Crystals of space group P6_322 that contain nitrogen: density, lattice parameter a and formation energy

For 7 crystals of space group P6_322 that contain nitrogen, we calculated the density, lattice parameter a and formation energy. The calculations used PBEsol and were carried out in VASP. No calculation was needed for the mean atomic mass. The chemical formula fixes it.

| crystal | density (g/cm³) | mean atomic mass (u) | a (Å) | formation energy (eV/atom) |
|---|---|---|---|---|
| Zr3N | 6.725 | 71.9 | 5.605 | -1.047 |
| Hf3CN2 | 13.678 | 95.9 | 5.455 | -1.581 |
| Nb3C2N | 8.138 | 52.8 | 5.272 | -0.827 |
| Ti3N | 4.860 | 39.4 | 5.092 | -1.093 |
| W3N | 17.913 | 141.4 | 5.065 | -0.147 |
| Mo3N | 9.695 | 75.5 | 5.029 | -0.313 |
| Ni3N | 8.303 | 47.5 | 4.549 | -0.071 |

In most cases, the crystals with the larger lattice parameter a show the lower formation energy. Zr3N and Hf3CN2 break the pattern. The lattice parameter a of Zr3N, 5.605 Å, is larger than the 5.455 Å of Hf3CN2. Even so, its formation energy is higher: -1.047 eV/atom against -1.581 eV/atom.